# Crystals of three elements compared by elastic constant C44, Debye temperature, maximum zone-centre phonon frequency without LO shift and elastic constant C12

The table below lists the elastic constant C44, Debye temperature, maximum zone-centre phonon frequency without LO shift and elastic constant C12 of 12 crystals of three elements, as calculated with PET-OMAD-S+D3(BJ) in UPET.

```
crystal       structure  C44 (GPa)  elastic Debye temperature (K)  max. phonon at Γ, no LO shift (cm⁻¹)  C12 (GPa)
NaLiCl2          P4/mmm         17                            382                                   271      26.42
Cd6SeS5           P-4m2         22                            196                                   296      43.18
Al7Sb2As5           R3m         29                            326                                   381      43.75
Al5InP6            P3m1         34                            446                                   478      58.05
Mg5TeSe4           I4/m         38                            371                                   299      35.87
NaLi2As         Heusler         41                            430                                   358      24.94
Ga2SbAs           P-4m2         46                            279                                   249      25.93
TiSiC2           P6_3mc         50                            674                                   806     110.62
Ga6InN7             R3m         74                            544                                   727     113.92
ZrRhAs     half-Heusler         78                            356                                   233     148.63
Sc5In3N8           P3m1        104                            495                                   622     160.91
YSc2N3            P-3m1        163                            792                                   650      97.12
```

For most pairs of crystals in the table, the one with the higher Debye temperature also has the higher maximum zone-centre phonon frequency without LO shift. One departure from this pattern concerns NaLiCl2 and Al7Sb2As5. The Debye temperature of NaLiCl2 is higher (382 K against 326 K), while its maximum zone-centre phonon frequency without LO shift is lower (271 cm⁻¹ against 381 cm⁻¹).